We calculated the elastic constant C44 and Debye temperature of 15 crystals that contain hafnium at the PET-MAD-S 1.6 level with UPET. The values are listed in the table below.

```
crystal            C44 (GPa)  elastic Debye temperature (K)
Hf2TaC3 (P-3m1)       193.70                          504.1
HfTi4NbC6 (P3m1)      189.64                          761.2
HfWN2 (P-6m2)         176.27                          504.0
HfTa2CN2 (P3m1)       175.90                          432.4
Hf2Nb3N5 (R-3m)       159.23                          471.9
HfWMoC2 (R3m)         148.62                          457.7
ZrHfN2 (P4/mmm)        91.75                          510.7
HfAl2 (P6/mmm)         88.78                          394.4
HfRu (CsCl type)       65.66                          323.0
HfCd2GeO6 (R3)         39.17                          386.3
HfSiC2 (R3m)           31.80                          414.4
SrHfBr2 (P-3m1)        24.00                          226.0
Sr2HfSe4 (I4/mmm)      19.53                          234.3
Ba2HfSe4 (I4/mmm)      18.91                          219.7
HfZnP2 (R3m)            9.16                          212.2
```

As a rule, though not in every case, the Debye temperature is higher for crystals whose elastic constant C44 is higher. The trend does not hold for HfTa2CN2 and ZrHfN2. The elastic constant C44 is higher for HfTa2CN2 (175.90 GPa) than for ZrHfN2 (91.75 GPa), but the Debye temperature of HfTa2CN2, 432.4 K, is lower than the 510.7 K of ZrHfN2. HfRu and HfSiC2 also run counter to the trend: although the elastic constant C44 of HfRu is higher (65.66 GPa compared with 31.80 GPa), its Debye temperature, at 323.0 K, is lower than that of HfSiC2, at 414.4 K.